**Calculated ionisation energy and minimum direct gap of films that contain nitrogen**

The following table holds calculated values. It gives the ionisation energy and minimum direct gap for 11 films that contain nitrogen. The calculations used rSCAN in VASP. Before these calculations, the structures were relaxed with another method. That method was PBE.

```
crystal         crystal structure    film  ionisation energy (eV)  minimum direct gap (eV)
BeSiN2(110)                 I-42d  10.1 Å                   6.435                      3.1
Al3PN2(110)                Cmc2_1  15.1 Å                   5.965                      3.1
GaAl3N4(11-20)               P3m1   7.9 Å                   5.945                      2.7
GaAlN2(11-20)                 R3m   7.9 Å                   5.903                      2.2
AlGa2P2N(010)                  Cm   7.3 Å                   5.843                      2.1
AlGaPN(11-20)                P3m1   7.1 Å                   5.673                      1.4
Si2GeN4(010)               P2_1/m   7.5 Å                   6.115                      1.2
SrMg2N2(11-20)              P-3m1   3.6 Å                   3.274                      0.7
InN(110)              zinc blende  14.3 Å                   5.445                      0.4
ZnGeN2(11-20)                 R3m   9.7 Å                   5.611                      0.4
YInN2(100)                 P4/nmm   8.6 Å                   3.944                      0.2
```

The table shows a tendency. The minimum direct gap mostly grows with the ionisation energy. Si2GeN4(010) and GaAlN2(11-20) go against this tendency. The ionisation energy of Si2GeN4(010) is higher, at 6.115 eV against 5.903 eV. Yet its minimum direct gap is smaller, at 1.2 eV against 2.2 eV.